Calculations with WC in GPAW 26.7.0 gave the density of states near the Fermi level and Fermi velocity shown here. The set covers 11 crystals that contain silver. Geometry relaxation was done separately, using r2SCAN. Mean atomic mass is a property of the formula, not an output of the calculations.

| crystal | structure | DOS within 0.2 eV of the Fermi level (states/eV per atom) | mean atomic mass (u) | mean Fermi velocity (×10⁵ m/s) |
|---|---|---|---|---|
| AgAu | WC type | 0.288 | 152.4 | 12.994 |
| CuAg | R-3m | 0.289 | 85.7 | 12.115 |
| Cu2Ag | P-3m1 | 0.291 | 78.3 | 11.224 |
| In2CuAg | Pmm2 | 0.310 | 100.3 | 9.177 |
| CuAgSnBi | P3m1 | 0.391 | 124.8 | 8.439 |
| InCuAgIr | Pmmm | 0.274 | 119.6 | 6.718 |
| YAg | CsCl type | 0.649 | 98.4 | 5.448 |
| AgPtW2 | Pmm2 | 0.528 | 167.7 | 4.185 |
| TaAg | P4/nmm | 0.822 | 144.4 | 4.156 |
| NbCo2Ag | Heusler | 0.465 | 79.7 | 3.256 |
| Ag2Mo | Immm | 1.034 | 103.9 | 2.934 |

In most cases, where the density of states near the Fermi level is higher, the Fermi velocity is lower. The trend fails for Cu2Ag against InCuAgIr. Density of states near the Fermi level: 0.291 states/eV per atom and 0.274 states/eV per atom. Fermi velocity: 11.224 ×10⁵ m/s and 6.718 ×10⁵ m/s. The Fermi velocity of Cu2Ag is higher despite the higher density of states near the Fermi level.